**Crystals of space group P-43m that contain phosphorus: shear modulus and volume per atom**

The following values of shear modulus and volume per atom were obtained by calculation for 6 crystals of space group P-43m that contain phosphorus. All calculations used MACE-MPA-0 as implemented in MACE 0.3.16.

```
crystal    shear modulus (GPa)  volume per atom (Å³)
InB3P4                      43                 14.79
GaIn3P4                     31                 25.20
Al4Sb3P                     29                 27.18
Ga4Sb3P                     28                 27.27
NaSrIn3P4                   10                 28.35
In4Sb3P                     18                 33.54
```

The shear modulus ranges from 10 GPa for NaSrIn3P4 to 43 GPa for InB3P4. In general, the volume per atom is smaller where the shear modulus is higher. Against the tendency, In4Sb3P shows a higher shear modulus than NaSrIn3P4 (18 GPa against 10 GPa) together with a larger volume per atom (33.54 Å³ against 28.35 Å³). The series Al4Sb3P 29 GPa, Ga4Sb3P 28 GPa, In4Sb3P 18 GPa replaces one element by the next heavier member of its group each time. The shear modulus decreases at every step.